**Computed mean nearest-neighbour distance and density of crystals that contain selenium**

This table holds the mean nearest-neighbour distance and density that I calculated for 10 crystals that contain selenium. The calculations were done with PBEsol in CP2K 2026.2.

\begin{tabular}{lrrr}
\hline
crystal & structure & mean nearest-neighbour distance (Å) & density (g/cm³) \\
\hline
HgCdSe2 & P-4m2 & 2.6588 & 6.713 \\
GeSe & rock salt & 2.8100 & 5.673 \\
Mg2GeSnSe6 & R3 & 2.6275 & 4.902 \\
PtSe & P4\_2/mmc & 2.4469 & 10.444 \\
Li2Se & antifluorite & 2.5830 & 2.905 \\
MnSe & rock salt & 2.6725 & 5.825 \\
Na3SbSe4 & I-43m & 2.7438 & 3.995 \\
SnSe2 & P6\_222 & 2.5951 & 3.627 \\
W3SeO12 & Pmmm & 1.8481 & 6.578 \\
Cd3HgSe4 & Cm & 2.6541 & 6.124 \\
\hline
\end{tabular}

I find the largest mean nearest-neighbour distance for GeSe (2.8100 Å) and the smallest for W3SeO12 (1.8481 Å). Comparing the density with the mean nearest-neighbour distance, I find no consistent pattern.